### Crystals that contain zirconium: shear modulus and longitudinal speed of sound

Listed below are 16 crystals that contain zirconium. For each, the shear modulus and longitudinal speed of sound were obtained by calculation with PET-OMat-S in UPET 0.3.1.

```
crystal              shear modulus (GPa)  longitudinal speed of sound (km/s)
SrZrPd2Bi2 (R3m)                      28                                 3.3
ErZrHf2 (Pmm2)                        56                                 3.9
ZrPtSi2 (Pmma)                        57                                 4.9
Zr3TiCo4Sb4 (P-43m)                   78                                 5.5
Zr2Ta3N5 (I4/mmm)                     79                                 5.7
Zr3HfO8 (Immm)                        88                                 7.2
Zr3WO8 (P-4m2)                        94                                 6.6
ZrHf3CN (Amm2)                        98                                 5.2
ZrMo2CN2 (I4/mmm)                    102                                 7.0
ZrHfVN3 (P3m1)                       132                                 6.7
Zr3Ta2CN4 (Amm2)                     132                                 6.6
ZrMoN2 (P312)                        133                                 7.5
Zr2CrCN2 (P-3m1)                     154                                 8.2
Zr3HfC4 (Pm-3m)                      159                                 7.4
ZrHf6C4N3 (R3m)                      162                                 6.1
Zr3TaC4 (R-3m)                       173                                 7.5
```

The shear modulus and the longitudinal speed of sound tend to rise together across the table. An exception is ZrHf6C4N3 compared with Zr3HfO8. Although ZrHf6C4N3 has the higher shear modulus, 162 GPa against 88 GPa, its longitudinal speed of sound of 6.1 km/s is lower than the 7.2 km/s of Zr3HfO8. Of all crystals listed, Zr2CrCN2 has the highest longitudinal speed of sound (8.2 km/s) and SrZrPd2Bi2 the lowest (3.3 km/s).